We calculated the distance to the site's neighbours, maximum gap near the Fermi level and change in volume per atom of 12 point defects in crystals that contain sodium with PBE in SIESTA, and the table summarizes the results.

| crystal | crystal structure | defect | mean distance to neighbours (Å) | max. gap near the Fermi level (eV) | change in volume (%) |
|---|---|---|---|---|---|
| NaYF4 | R-3m | 25% O | 2.62 | 5.5 | 2.23 |
| NaLuS2 | R-3m | Sr-doped, cell of 28 atoms | 2.91 | 2.4 | 2.42 |
| Na2Te | Pnma | Se-doped, cell of 24 atoms | 3.18 | 1.6 | -2.08 |
| RbNaH2O2 | Pm | Ag-doped, cell of 36 atoms | 2.23 | 2.4 | -6.29 |
| Na3ClO | Pm-3m | 12.5% P | 2.54 | 1.6 | 7.84 |
| NaF | rock salt | Zn-doped, cell of 32 atoms | 2.41 | 4.2 | 0.99 |
| NaHF2 | R-3m | Pt-doped, cell of 32 atoms | 2.51 | 1.2 | 2.13 |
| NaLaMg4Bi4 | P2/m | 12.5% Te | 3.20 | 0.5 | -0.24 |
| Na2Ag2TeSe | P4mm | Br-doped, cell of 24 atoms | 3.24 | 0.3 | 3.42 |
| RbNaH2 | P4/mmm | K-doped, cell of 32 atoms | 2.72 | 2.1 | -1.65 |
| NaLiCl2O8 | Amm2 | Se-doped, cell of 24 atoms | 1.71 | 3.5 | 4.40 |
| NaAgH2O2 | P2_12_12 | Hg-doped, cell of 36 atoms | 2.47 | 0.2 | -1.72 |

Na3ClO with 12.5% P has the largest change in volume per atom in the table (7.84 %), and Ag-doped RbNaH2O2 the smallest (-6.29 %). Knowing the change in volume per atom of a crystal in this table tells you little about its maximum gap near the Fermi level. Averaged over the 4 crystals that contain hydrogen, the change in volume per atom is -1.88 %. For the remaining crystals the mean is 2.37 %.